Using SIESTA with revPBE, I calculated the density, band gap and volume per atom of 15 crystals that contain hafnium, as listed below. Unlike the other columns, the mean atomic mass came from the formula alone.

| crystal | density (g/cm³) | band gap (eV) | volume per atom (Å³) | mean atomic mass (u) |
|---|---|---|---|---|
| Sc3HfN4 (Pm-3m) | 6.58 | 0.00 | 11.65 | 46.2 |
| Zr4HfN5 (I4/m) | 8.31 | 0.00 | 12.25 | 61.3 |
| Hf3NbO8 (I-42m) | 9.11 | 0.00 | 11.48 | 63.0 |
| Zr3HfTi4Si8 (Pmm2) | 5.36 | 0.00 | 16.82 | 54.3 |
| Sr2ZrHfN4 (C2/m) | 6.99 | 0.35 | 14.87 | 62.6 |
| Zr2HfN4 (Imma) | 7.18 | 0.71 | 13.77 | 59.6 |
| HfMoO5 (I4mm) | 4.25 | 0.89 | 19.76 | 50.6 |
| HfSiC2 (P6_3mc) | 7.08 | 1.12 | 13.52 | 57.6 |
| HfTiO4 (I-4m2) | 6.10 | 2.17 | 13.18 | 48.4 |
| ZrHfPb2O6 (Fm-3m) | 8.76 | 2.34 | 14.79 | 78.0 |
| HfTiO4 (I4_1/a) | 7.26 | 3.15 | 11.07 | 48.4 |
| HfCdSi2O7 (C2) | 5.44 | 3.68 | 12.74 | 41.7 |
| ZrHfO4 (I4_1/a) | 7.91 | 4.22 | 11.67 | 55.6 |
| HfO2 (P4_2/nmc) | 10.09 | 4.62 | 11.55 | 70.2 |
| HfO2 (P3_121) | 4.68 | 4.64 | 24.88 | 70.2 |

The smallest volume per atom belonged to HfTiO4 (I4_1/a) (11.07 Å³) and the largest volume per atom to HfO2 (P3_121) (24.88 Å³). There was a general tendency for a higher density to go with a smaller volume per atom. ZrHfPb2O6 and Sc3HfN4 did not fit this. The density of ZrHfPb2O6 was higher (8.76 g/cm³ against 6.58 g/cm³), but its volume per atom was larger, 14.79 Å³ against 11.65 Å³. The higher density of ZrHfPb2O6 despite its larger volume per atom came down to atomic mass. Its atoms averaged 78.0 u, while those of Sc3HfN4 averaged 46.2 u, and density is mean atomic mass divided by volume per atom.

With revPBE, calculated band gaps tend to come out smaller than the measured values.